**Crystals of space group P4/mmm that contain nickel and their computed Young's modulus and elastic constant C11**

Here is what I got for 11 crystals of space group P4/mmm that contain nickel. The table lists their Young's modulus and elastic constant C11, all calculated with MEAM in LAMMPS.

<table>
<tr><th>crystal</th><th>Young's modulus (GPa)</th><th>C11 (GPa)</th></tr>
<tr><td>CoNi</td><td>251</td><td>342</td></tr>
<tr><td>FeCoNi6</td><td>237</td><td>271</td></tr>
<tr><td>MnFe2CoNi8</td><td>225</td><td>269</td></tr>
<tr><td>CrFe2CoNi8</td><td>220</td><td>266</td></tr>
<tr><td>Al5CoNi4</td><td>201</td><td>232</td></tr>
<tr><td>Fe4Co3Ni</td><td>188</td><td>235</td></tr>
<tr><td>MnFe5CoNi</td><td>184</td><td>304</td></tr>
<tr><td>Fe9Co5Ni2</td><td>181</td><td>230</td></tr>
<tr><td>Fe3CoNi2</td><td>178</td><td>336</td></tr>
<tr><td>Fe7Co4Ni3</td><td>167</td><td>219</td></tr>
<tr><td>MnFe2Ni2</td><td>160</td><td>294</td></tr>
</table>

For these entries the Young's modulus and the elastic constant C11 look unrelated, at least without a clear trend one way or the other. The Young's modulus of Fe9Co5Ni2 (181 GPa) is very close to that of Fe3CoNi2 (178 GPa). Their elastic constant C11 is not: I get 230 GPa and 336 GPa. The elastic constant C11 ranges from 219 GPa for Fe7Co4Ni3 up to 342 GPa for CoNi.